Shear modulus, static permittivity and bulk modulus of crystals of space group C2/m

The table below lists the shear modulus, static permittivity and bulk modulus of 10 crystals of space group C2/m, all calculated with PBEsol in the unnamed code.

| crystal | shear modulus (GPa) | static relative permittivity | bulk modulus (GPa) |
|---|---|---|---|
| ZrSi4GeN8 | 171 | 30.5 | 251.2 |
| Ba2Nb2O7 | 15 | 8.5 | 53.5 |
| Na3ClF2 | 15 | 11.1 | 34.2 |
| Y2Si2O7 | 59 | 9.2 | 144.6 |
| NbAlO4 | 78 | 12.9 | 185.5 |
| SiGe4SnN8 | 160 | 15.9 | 227.0 |
| ScInN2 | 115 | 46.8 | 194.8 |
| Ca2Nb2O7 | 30 | 11.4 | 91.5 |
| Mg5Zn2O7 | 106 | 13.7 | 165.3 |
| Ba2TaBiO6 | 45 | 79.0 | 134.3 |

A higher shear modulus tended to go with a higher bulk modulus in this set. Against this tendency, Mg5Zn2O7 had a higher shear modulus than NbAlO4 (106 GPa against 78 GPa) but a bulk modulus that was lower (165.3 GPa against 185.5 GPa). Of the crystals in the table, ZrSi4GeN8 had the highest bulk modulus, at 251.2 GPa, and Na3ClF2 the lowest bulk modulus, at 34.2 GPa. Splitting the table gave a mean bulk modulus of 224.3 GPa for the 3 crystals that contain nitrogen and of 115.6 GPa for the rest.